## Screening of films with (101) faces that contain sulfur by electron affinity, band gap and mean nearest-neighbour distance

This table brings together the electron affinity, band gap and mean nearest-neighbour distance of 7 films with (101) faces that contain sulfur. The numbers come from calculations with PBEsol in the unnamed code.

```
crystal,crystal structure,film,electron affinity (eV),band gap (eV),mean nearest-neighbour distance (Å)
SrAlGaS4(101),P4/nbm,9.2 Å,3.6,2.435,2.311
Zr5S2O8(101),–,"15 Å, S at the surface",5.0,2.125,2.163
ZnGa2S4(101),I-42m,13.9 Å,4.3,1.939,2.246
ZrSO(101),P4/nmm,9.3 Å,4.0,1.257,2.262
Ge3S2O4(101),–,"7 Å, S at the surface",5.2,1.038,1.948
LiCuS(101),P4_2/mmc,12.7 Å,2.7,0.889,2.311
SrCu2S2(101),I4/mmm,10.7 Å,3.8,0.692,2.425
```

The electron affinity and the mean nearest-neighbour distance pull in opposite directions. A larger electron affinity usually means a smaller mean nearest-neighbour distance. An exception to this trend shows up with SrCu2S2(101) and LiCuS(101). Although SrCu2S2(101) has the larger electron affinity of the two (3.8 eV against 2.7 eV), its mean nearest-neighbour distance is larger, at 2.425 Å against 2.311 Å.